# Minimum direct gap and ionisation energy of films with (11-20) faces

For 12 films with (11-20) faces I calculated the minimum direct gap and ionisation energy with r2SCAN, using VASP. The results are in the table. The crystal structures had been relaxed with PBE before these calculations.

```
crystal           crystal structure                     film  minimum direct gap (eV)  ionisation energy (eV)
LiAlO2(11-20)                  R-3m                    5.7 Å                     4.20                   6.313
LiCl(11-20)                wurtzite                   13.7 Å                     6.58                   7.942
LiMgH3(11-20)                   R3c                    9.9 Å                     3.89                   5.683
MgZn2HgO4(11-20)               P3m1                    6.7 Å                     1.27                   5.934
InN(11-20)                 wurtzite                    9.0 Å                     0.62                   5.525
Cs2RbTlI4(11-20)                  –  11 Å, Tl at the surface                     3.97                   5.588
AlInAsP(11-20)                  R3m                    8.2 Å                     1.84                   5.562
Cd2HgSeS2(11-20)               P3m1                    8.5 Å                     1.50                   6.007
La2Se2S(11-20)                P-6m2                    7.0 Å                     1.09                   3.636
Ga2AsP(11-20)                  P3m1                    7.9 Å                     2.13                   5.603
Cs2O(11-20)                    R-3m                   12.8 Å                     0.86                   1.946
Al2AsP(11-20)                  P3m1                    7.9 Å                     2.13                   5.942
```

Crystals with a larger minimum direct gap mostly had a higher ionisation energy as well. This did not hold for Cs2RbTlI4(11-20) compared with Cd2HgSeS2(11-20). With a larger minimum direct gap of 3.97 eV against 1.50 eV, Cs2RbTlI4(11-20) still had a lower ionisation energy, 5.588 eV against 6.007 eV. Of all the crystals in the table, LiCl(11-20) came out with the highest ionisation energy, 7.942 eV, while Cs2O(11-20) came out with the lowest ionisation energy, 1.946 eV. The 3 crystals that contain lithium had a mean ionisation energy of 6.646 eV, against 5.083 eV for the rest.